# Crystals of space group P-3m1: basal-plane Drude plasma energy, density of states near the Fermi level and product of resistivity and mean free path

The table below lists the basal-plane Drude plasma energy, density of states near the Fermi level and product of resistivity and mean free path of 12 crystals of space group P-3m1, calculated with r2SCAN in the unnamed code. The mean atomic mass listed in the table is not a calculated result. It follows directly from the chemical formula.

| crystal | basal-plane Drude plasma energy (eV) | mean atomic mass (u) | DOS within 0.2 eV of the Fermi level (states/eV per atom) | resistivity × mean free path (×10⁻¹⁶ Ω m²) |
|---|---|---|---|---|
| Al3Ni2 | 5.8 | 39.67 | 0.236 | 14.30 |
| Nb2VC3 | 5.7 | 45.46 | 0.416 | 8.74 |
| Y3Mg2Al | 3.2 | 57.05 | 0.870 | 18.65 |
| Al3Pd2 | 6.3 | 58.76 | 0.215 | 14.44 |
| Nb3C2 | 4.7 | 60.55 | 0.515 | 12.53 |
| Y3Mg2Zn | 3.6 | 63.45 | 1.031 | 13.95 |
| Ta2VC3 | 5.5 | 74.81 | 0.385 | 9.28 |
| Al3Pt2 | 6.1 | 94.22 | 0.164 | 17.30 |
| Hf3C2N | 6.0 | 95.58 | 0.148 | 16.16 |
| In2AgAu2 | 6.5 | 146.29 | 0.251 | 15.06 |
| IrRu | 8.5 | 146.64 | 0.823 | 5.17 |
| PtRh | 7.4 | 149.00 | 1.704 | 5.04 |

A higher mean atomic mass generally goes together with a higher basal-plane Drude plasma energy in this table. Y3Mg2Zn and Al3Ni2 run against this tendency. Y3Mg2Zn has the higher mean atomic mass of the two (63.45 u against 39.67 u), yet its basal-plane Drude plasma energy is lower (3.6 eV against 5.8 eV). The same departure is seen for Ta2VC3 relative to Al3Pd2. Although Ta2VC3 has the higher mean atomic mass (74.81 u against 58.76 u for Al3Pd2), its basal-plane Drude plasma energy, 5.5 eV, is lower than that of Al3Pd2, which is 6.3 eV.